Single layers and their effective hole mass and band gap

Here we have 6 single layers, and for each of them the effective hole mass and band gap as calculated with rev-vdW-DF2. The calculations were run in VASP 6.6.1.

| crystal | hole mass (mₑ) | band gap (eV) |
|---|---|---|
| Sn4SeS3 | 0.25 | 0.96 |
| GeH | 0.09 | 1.04 |
| MoS2 | 0.59 | 1.75 |
| W3Se2S4 | 0.45 | 1.81 |
| BiBr3 | 2.44 | 2.92 |
| As3H5O10 | 4.03 | 3.30 |

Of all the crystals listed, As3H5O10 has the largest band gap (3.30 eV) and Sn4SeS3 the smallest (0.96 eV). There is a tendency here: where the band gap is larger, the effective hole mass is mostly larger as well. One exception is GeH compared with Sn4SeS3. Although the band gap of GeH is larger, at 1.04 eV against 0.96 eV, its effective hole mass of 0.09 mₑ is smaller than the 0.25 mₑ of Sn4SeS3.